For each of 10 crystals that contain oxygen, the workflow calculated the band gap and minimum optical phonon frequency with PBEsol, using the unnamed plane-wave code. The results are collected in the following table.

\begin{tabular}{lrrr}
\hline
crystal & structure & band gap (eV) & min. optical phonon at Γ (cm⁻¹) \\
\hline
ScBiO3 & R-3c & 1.97 & -146.72 \\
Ba2HfTiO6 & Fm-3m & 2.49 & 117.48 \\
YWO4 & Cmmm & 0.00 & 31.66 \\
Ba3Tl2O6 & I4/mmm & 0.00 & -49.03 \\
Lu2O3 & C2/m & 3.74 & 46.26 \\
Sr3Bi2O8 & R-3m & 1.18 & -125.36 \\
CoPdO2 & R-3m & 0.00 & 161.12 \\
TiGe3O8 & Pmmm & 1.29 & 109.19 \\
ZrTi3O8 & P2 & 2.79 & 121.37 \\
Ba2LaNbO6 & C2/m & 3.13 & 64.32 \\
\hline
\end{tabular}

Of the crystals in the table, CoPdO2 has the highest minimum optical phonon frequency, at 161.12 cm⁻¹, and ScBiO3 the lowest minimum optical phonon frequency, at -146.72 cm⁻¹. The band gap gives little indication of the minimum optical phonon frequency here, since the two do not follow each other in any clear way. Averaged over the 3 crystals that contain titanium, the minimum optical phonon frequency is 116.01 cm⁻¹. For the rest of the table the mean is -2.54 cm⁻¹. In the phonon table, a negative frequency stands for an imaginary one, which means that the structure is not stable in this form.